The following table gives lattice parameter a, density and formation energy for 6 crystals of space group P6_222, as calculated by GPAW at the LDA level.

\begin{tabular}{lrrr}
\hline
crystal & a (Å) & density (g/cm³) & formation energy (eV/atom) \\
\hline
SiO2 & 5.07 & 2.4 & -3.03 \\
CO2 & 4.21 & 3.1 & -0.97 \\
GeO2 & 5.35 & 3.6 & -1.74 \\
SnO2 & 5.90 & 3.8 & -1.48 \\
TaSi2 & 4.74 & 9.3 & -0.56 \\
WAs2 & 4.67 & 11.8 & 0.31 \\
\hline
\end{tabular}

The data show a general tendency for density to increase as formation energy increases. CO2 departs from the tendency relative to GeO2: formation energy -0.97 eV/atom against -1.74 eV/atom, density 3.1 g/cm³ against 3.6 g/cm³. Its density is thus lower although its formation energy is higher.